Transverse speed of sound, volume per atom and elastic constant C44 results for crystals that contain aluminium

The table below lists the transverse speed of sound, volume per atom and elastic constant C44 of 9 crystals that contain aluminium, calculated with SevenNet-l3i5 in SevenNet.

```
crystal        structure  transverse speed of sound (km/s)  volume per atom (Å³)  C44 (GPa)
Y6Al2N             Fm-3m                             2.041                  24.3         27
Al2Au       antifluorite                             1.674                  18.6         25
Al5Ni             P4/mmm                             2.785                  14.8         20
AlBi3O6               R3                             1.316                  14.5         24
Sr2NbAlO6         P4/mmm                             4.322                  12.5         96
TiAlBi2O6             R3                             2.248                  11.9         43
LaYAl2O6          P4/mmm                             4.428                  10.7        135
Mg2AlGa3O8          R-3m                             4.028                  10.5         66
NaAlO2              R-3m                             5.002                   9.8         63
```

Of all entries, Y6Al2N had the largest volume per atom (24.3 Å³) and NaAlO2 the smallest (9.8 Å³). A larger volume per atom mostly went together with a lower transverse speed of sound. The trend did not hold for Y6Al2N compared with AlBi3O6. Although Y6Al2N had the larger volume per atom (24.3 Å³ versus 14.5 Å³), its transverse speed of sound (2.041 km/s) was higher than that of AlBi3O6 (1.316 km/s).